# Summary of distance to the site's neighbours, maximum gap near the Fermi level and change in volume per atom across point defects in crystals that contain copper

Below are 7 point defects in crystals that contain copper with their distance to the site's neighbours, maximum gap near the Fermi level and change in volume per atom. All values were calculated with LDA in SIESTA 5.4.2.

| crystal | crystal structure | defect | mean distance to neighbours (Å) | max. gap near the Fermi level (eV) | change in volume (%) |
|---|---|---|---|---|---|
| CuInS2 | I-42d | Pb-doped, cell of 32 atoms | 2.7737 | 0.29 | 5.37 |
| CdCu2SnTe4 | I-42m | Mg-doped, cell of 32 atoms | 2.7667 | 0.51 | 2.48 |
| CuBiSCl2 | Cmcm | 16.7% Zn | 2.3316 | 0.53 | 1.55 |
| CuI | P3m1 | 16.7% Te | 2.5794 | 0.89 | −1.72 |
| Cu4I3Cl | P-42m | 16.7% S, −1% biaxial strain in the (001) plane | 2.1795 | 1.35 | −4.34 |
| NbCu3S4 | P-43m | 25% P | 2.3195 | 1.45 | −0.38 |
| TaCu3S4 | P-43m | Cd-doped, cell of 32 atoms | 2.5425 | 1.72 | 2.28 |

Of all the crystals here, Pb-doped CuInS2 has the largest distance to the site's neighbours (2.7737 Å) and Cu4I3Cl with 16.7% S the smallest (2.1795 Å). Broadly, the larger the change in volume per atom, the larger the distance to the site's neighbours, though the rule is not strict. The trend breaks down for CuBiSCl2 with 16.7% Zn and CuI with 16.7% Te. Although CuBiSCl2 with 16.7% Zn has the larger change in volume per atom of the two (1.55 % and −1.72 %), its distance to the site's neighbours is smaller than that of CuI with 16.7% Te (2.3316 Å and 2.5794 Å).